# Crystals of three elements: calculated volume per atom and density

We calculated the volume per atom and density of 19 crystals of three elements with PET-OMAD-S+D3(BJ), using UPET 0.3.1, and collect the results in the table below. The column for the mean atomic mass contains values derived from the chemical formulae, not from the calculations.

```
crystal,structure,volume per atom (Å³),mean atomic mass (u),density (g/cm³)
Sb4Te3Se3,C2/m,27.22,110.68,6.8
W2Se3S,Cm,18.28,106.11,9.6
AlCuTe2,I-42d,26.03,86.43,5.5
GaBSb2,P-4m2,22.05,81.01,6.1
AlCuSe2,I-42d,20.62,62.12,5.0
Ga2AsN,P-4m2,16.02,57.09,5.9
Al4Se3S,P3m1,22.53,47.11,3.5
GeSn3O8,P312,21.35,46.40,3.6
SrRu2O6,P-31m,13.13,42.86,5.4
GeSnO4,I-4m2,11.98,42.56,5.9
Al3InP4,Pmm2,21.01,39.96,3.2
Ga3AlN4,Pmc2_1,10.96,36.52,5.5
AlGa2N3,I-4m2,10.89,34.74,5.3
Al4GaP5,Imm2,19.88,33.25,2.8
GaAlN2,R3m,10.75,31.18,4.8
CaSeO4,I4_1/a,11.97,30.51,4.2
Sc3AlN4,P4/mmm,10.28,27.23,4.4
Si3GeO8,P312,15.85,23.74,2.5
AlB2N3,Amm2,10.73,15.10,2.3
```

Values of the volume per atom span the interval between 10.28 Å³, found for Sc3AlN4, and 27.22 Å³, found for Sb4Te3Se3. A higher mean atomic mass is, for most of the crystals, accompanied by a larger volume per atom. Comparing W2Se3S and Al4Se3S shows a deviation from this behaviour, since W2Se3S combines a higher mean atomic mass (106.11 u against 47.11 u) with a volume per atom that is smaller (18.28 Å³ against 22.53 Å³). The 6 crystals that contain nitrogen have a mean volume per atom of 11.61 Å³, compared with 19.38 Å³ for the remaining crystals.